Crystals of space group Cmcm that contain silicon compared by lattice parameter b, lattice parameter a and density

This table holds 6 crystals of space group Cmcm that contain silicon. Each row gives the lattice parameter b, lattice parameter a and density, calculated with r2SCAN-L in VASP.

```
crystal	b (Å)	a (Å)	density (g/cm³)
ZrSi2	14.943	3.6867	4.9
TaSi2	14.384	3.5376	8.7
NbSi2	14.380	3.5396	5.5
TiSi2	13.644	3.5258	4.0
VSi2	13.173	3.3903	4.5
MoSi2	12.392	3.2251	6.1
```

ZrSi2 has the largest lattice parameter b in the table, at 14.943 Å. MoSi2 has the smallest, at 12.392 Å. As a rule, a larger lattice parameter b comes with a larger lattice parameter a. The rule is a tendency, not a law. NbSi2 has a lattice parameter b of 14.380 Å and a lattice parameter a of 3.5396 Å. TaSi2 has a larger lattice parameter b, 14.384 Å. Its lattice parameter a, 3.5376 Å, is nonetheless smaller. This pair goes against the trend. Follow one element down its group: VSi2 13.173 Å, NbSi2 14.380 Å, TaSi2 14.384 Å. The lattice parameter b rises at each step.